For 15 crystals of space group C2/m that contain oxygen, we calculated the band gap on the k-point mesh and net spin moment per atom using r2SCAN as implemented in VASP, and the results are collected here. Structural relaxation was done separately, with PBE+U. A gap below 0.1 eV counts as zero. Mean atomic masses are taken from the chemical formulas rather than from the calculations.

| crystal | gap on the k-point mesh (eV) | net moment per atom (μB) | mean atomic mass (u) |
|---|---|---|---|
| ZnNi4O5 | 2.3 | 0.00 | 38 |
| Na3Co2BiO6 | 0.0 | 0.50 | 41 |
| RbNa7Ni2O6 | 1.0 | 0.00 | 29 |
| Li3Cr2AgO6 | 0.0 | 0.33 | 27 |
| Y5V2O12 | 0.8 | 0.05 | 39 |
| Ti7Mn2Ag2O19 | 0.0 | 0.20 | 32 |
| Na3Cr6O13 | 0.0 | 0.59 | 27 |
| Cs4K2Mn2O5 | 0.7 | 0.00 | 62 |
| Na3Mn2IrO6 | 0.0 | 0.67 | 39 |
| Ti4Ni2O9F2 | 1.7 | 0.23 | 29 |
| Cr2NiCu3O6 | 0.0 | 0.58 | 37 |
| NiPbBiO5 | 0.0 | 0.26 | 69 |
| Li2Mn2BiO6 | 0.5 | 0.64 | 39 |
| NbMn3Ag2O8 | 0.0 | 0.29 | 43 |
| Na2Ni2TeO6 | 2.2 | 0.00 | 35 |

Crystals with a larger net spin moment per atom tend to have a smaller band gap on the k-point mesh. Li2Mn2BiO6 and Ti7Mn2Ag2O19 go against this trend: Li2Mn2BiO6 has the larger net spin moment per atom of the two (0.64 μB against 0.20 μB), yet its band gap on the k-point mesh is larger (0.5 eV against 0.0 eV). The mean net spin moment per atom comes to 0.50 μB across the 3 crystals that contain chromium, and to 0.24 μB across the others.